For each of the 18 films with (110) faces below, the electron affinity, minimum direct gap and mean nearest-neighbour distance were calculated with r2SCAN+D3(BJ), using the unnamed plane-wave code.

\begin{tabular}{lrrrrr}
\hline
crystal & crystal structure & film & electron affinity (eV) & minimum direct gap (eV) & mean nearest-neighbour distance (Å) \\
\hline
SrCaSbI(110) & P4/mmm & 6.6 Å & 2.8 & 1.22 & 3.19 \\
MgHgTe2(110) & I-42d & 13.7 Å & 3.9 & 1.70 & 2.76 \\
LiZnP(110) & half-Heusler & 10.2 Å & 2.8 & 1.71 & 2.41 \\
GaAlP2(110) & I-42d & 5.8 Å & 5.0 & 0.77 & 2.33 \\
BeSnP2(110) & I-42d & 9.5 Å & 4.7 & 0.95 & 2.24 \\
CdF2(110) & fluorite & 3.8 Å & 4.1 & 4.10 & 2.22 \\
LaSO(110) & Cmce & 10.7 Å & 1.6 & 2.30 & 2.22 \\
Sr2SnO4(110) & Cmce & 10.4 Å & 2.6 & 2.85 & 2.14 \\
Li2ClF(110) & P4/mmm & 7.1 Å & 0.7 & 7.08 & 2.12 \\
SnO2(110) & rutile & 10.2 Å & 6.2 & 1.39 & 2.01 \\
HfO2(110) & P2\_1/c & 7.2 Å & 1.8 & 4.51 & 2.01 \\
Ga2InN3(110) & – & 10 Å, In at the surface & 4.3 & 0.44 & 1.96 \\
ScGa2N3(110) & – & 10 Å, Sc at the surface & 1.8 & 1.46 & 1.95 \\
GaN(110) & – & 10 Å, Ga at the surface & 4.0 & 2.02 & 1.90 \\
AlGa2N3(110) & – & 10 Å, Al at the surface & 3.5 & 2.36 & 1.87 \\
ZnO(110) & P4\_2/mnm & 5.9 Å & 4.6 & 1.94 & 1.87 \\
IrO2(110) & I4\_1/amd & 5.5 Å & 5.5 & 0.36 & 1.86 \\
ZnCN2(110) & I-42d & 9.3 Å & 2.7 & 3.98 & 1.39 \\
\hline
\end{tabular}

There is a broad tendency for the electron affinity to fall as the minimum direct gap rises, with some exceptions. CdF2(110) and ScGa2N3(110) run against this trend. The minimum direct gap of CdF2(110) is larger (4.10 eV versus 1.46 eV), while its electron affinity is larger (4.1 eV versus 1.8 eV). The same departure is seen for ZnO(110) relative to SrCaSbI(110), where ZnO(110) has the larger minimum direct gap (1.94 eV against 1.22 eV) and yet an electron affinity that is larger (4.6 eV versus 2.8 eV). The largest minimum direct gap here belongs to Li2ClF(110) (7.08 eV), and the smallest to IrO2(110) (0.36 eV).